# Calculated values of density and lattice parameter a for crystals with the cubic perovskite structure

The table lists the density and lattice parameter a of 12 crystals with the cubic perovskite structure, calculated with LDA in ABINIT. Unlike the other columns, the mean atomic mass came from the formula rather than from the calculations.

| crystal | mean atomic mass (u) | density (g/cm³) | a (Å) |
|---|---|---|---|
| CsPbBr3 | 116.0 | 5.0 | 5.78 |
| BaLiF3 | 40.3 | 5.7 | 3.89 |
| CsSnI3 | 126.5 | 4.7 | 6.05 |
| KMgF3 | 24.1 | 3.3 | 3.92 |
| KTaO3 | 53.6 | 7.2 | 3.95 |
| HfPbO3 | 86.7 | 10.7 | 4.06 |
| KZnF3 | 32.3 | 4.3 | 3.97 |
| EuTiO3 | 49.6 | 7.2 | 3.85 |
| CsPbCl3 | 89.3 | 4.4 | 5.53 |
| BaTiO3 | 46.6 | 6.3 | 3.94 |
| BaRuO3 | 57.3 | 7.8 | 3.94 |
| SrHfO3 | 62.8 | 7.8 | 4.06 |

The lattice parameter a was largest for CsSnI3, with 6.05 Å, and smallest for EuTiO3, with 3.85 Å. Where the lattice parameter a was larger, the mean atomic mass was usually higher too. Against this, KZnF3 had a larger lattice parameter a than EuTiO3 (3.97 Å and 3.85 Å), while its mean atomic mass was lower (32.3 u and 49.6 u). Averaged over the 3 crystals that contain caesium, the lattice parameter a was 5.79 Å, against 3.95 Å for the rest. Compared with measurement, LDA volumes are usually a little smaller and LDA densities a little higher.